Listed below are 11 crystals that contain zirconium, each with its mean nearest-neighbour distance, formation energy and density as calculated with PET-OMat-S in UPET 0.3.1.

| crystal | structure | mean nearest-neighbour distance (Å) | formation energy (eV/atom) | density (g/cm³) |
|---|---|---|---|---|
| ZrAu2 | I4/mmm | 2.9360 | -0.620 | 14.101 |
| ZrAl2 | cubic Laves | 2.8133 | -0.534 | 4.527 |
| ZrCoBi | half-Heusler | 2.6973 | -0.417 | 9.869 |
| ZrWSn2Se8 | C2/m | 2.6300 | -0.544 | 5.764 |
| Zr3NbN4 | Cmmm | 2.2718 | -1.602 | 7.412 |
| Zr2HfN3 | Cmmm | 2.2717 | -1.813 | 9.317 |
| ZrNbCN | R3m | 2.2624 | -1.108 | 7.348 |
| Zr2Nb3C2N3 | R3m | 2.2439 | -1.121 | 7.486 |
| Zr2NbN3 | Cmmm | 2.2420 | -1.528 | 7.453 |
| ZrHf2TiWN5 | Imm2 | 2.1985 | -1.418 | 11.255 |
| ZrTiN2 | C2/m | 2.1671 | -1.753 | 6.327 |

The formation energy ranges from -1.813 eV/atom for Zr2HfN3 to -0.417 eV/atom for ZrCoBi. As a rule, the formation energy tends to be higher where the mean nearest-neighbour distance is larger. One exception is Zr2HfN3: its mean nearest-neighbour distance is larger than that of ZrHf2TiWN5 (2.2717 Å against 2.1985 Å), yet its formation energy, -1.813 eV/atom, is lower than that of ZrHf2TiWN5, -1.418 eV/atom. Zr3NbN4 and Zr2Nb3C2N3 likewise run against the tendency, since Zr3NbN4 combines a larger mean nearest-neighbour distance (2.2718 Å versus 2.2439 Å for Zr2Nb3C2N3) with a formation energy of -1.602 eV/atom, which is lower than the -1.121 eV/atom found for Zr2Nb3C2N3.